### Results for crystals with the half-Heusler structure that contain fluorine: maximum zone-centre phonon frequency without LO shift, minimum optical phonon frequency and lattice parameter a

For 7 crystals with the half-Heusler structure that contain fluorine, I calculated the maximum zone-centre phonon frequency without LO shift, minimum optical phonon frequency and lattice parameter a with LDA in Quantum ESPRESSO, and the results are in the table below.

| crystal | max. phonon at Γ, no LO shift (cm⁻¹) | min. optical phonon at Γ (cm⁻¹) | a (Å) |
|---|---|---|---|
| MgHF | 1045 | 292 | 4.80 |
| CaHF | 944 | 281 | 5.30 |
| SrHF | 871 | 236 | 5.68 |
| BaHF | 781 | 197 | 6.10 |
| CaClF | 280 | 134 | 6.02 |
| BaClF | 219 | 101 | 6.71 |
| PbClF | 211 | 56 | 6.40 |

- Of all the crystals here, MgHF has the highest minimum optical phonon frequency (292 cm⁻¹) and PbClF the lowest (56 cm⁻¹).
- Sorted by maximum zone-centre phonon frequency without LO shift, the crystals stand in exactly the same order as sorted by minimum optical phonon frequency, without exception.
- Down the group, the minimum optical phonon frequency decreases step by step: MgHF 292 cm⁻¹, CaHF 281 cm⁻¹, SrHF 236 cm⁻¹, BaHF 197 cm⁻¹.